In this exercise we look at 6 sheets that contain indium. For each one, the band gap and effective electron mass were calculated with LDA, using GPAW. Before these calculations, the crystal structures had been relaxed with r2SCAN+D3(BJ).

<table>
<tr><th>crystal</th><th>form</th><th>band gap (eV)</th><th>electron mass (mₑ)</th></tr>
<tr><td>GaIn3Se4</td><td>2 layers</td><td>0.91</td><td>0.147</td></tr>
<tr><td>InBr3</td><td>2 layers</td><td>2.59</td><td>0.522</td></tr>
<tr><td>GaInSe2</td><td>single layer</td><td>1.44</td><td>0.148</td></tr>
<tr><td>In4TeSeS2</td><td>2 layers</td><td>0.96</td><td>0.171</td></tr>
<tr><td>GaInS2</td><td>3 layers</td><td>0.93</td><td>0.208</td></tr>
<tr><td>InS</td><td>single layer</td><td>1.69</td><td>0.226</td></tr>
</table>

Now compare band gap with effective electron mass. On the whole, the crystals with a larger band gap are also the ones whose effective electron mass is larger. A departure from this is found for GaInSe2 and GaInS2. Although the band gap of GaInSe2 is larger (1.44 eV versus 0.93 eV), its effective electron mass is smaller (0.148 mₑ versus 0.208 mₑ). Reading down the band gap column, InBr3 has the largest value at 2.59 eV, and GaIn3Se4 has the smallest at 0.91 eV. The mean band gap is 1.09 eV for the 3 crystals that contain gallium and 1.75 eV for those that do not.